Band gap and energy above the bulk of sheets that contain sulfur

We ran PBE+D3(BJ) in VASP on 7 sheets that contain sulfur. What came out is the band gap and energy above the bulk you see in the table.

```
crystal	form	band gap (eV)	energy above the bulk (J/m²)
W2TeS3	4 layers	0.00	0.715
W2SeS3	5 layers	0.00	0.628
AuSbS2	single layer	0.00	0.598
W3MoTe7S	single layer	0.00	0.575
HfTaSe3S	2 layers	0.00	0.532
Hf2TeSe2S	4 layers	0.00	0.432
Nb2PdS3O3	single layer	0.00	0.428
```

The energy above the bulk runs from 0.428 J/m² for Nb2PdS3O3 up to 0.715 J/m² for W2TeS3. Sort by the band gap and look at the energy above the bulk. It jumps around. No clear relation. Average the energy above the bulk over the 3 crystals that contain tungsten. You get 0.639 J/m². Over the rest, 0.497 J/m².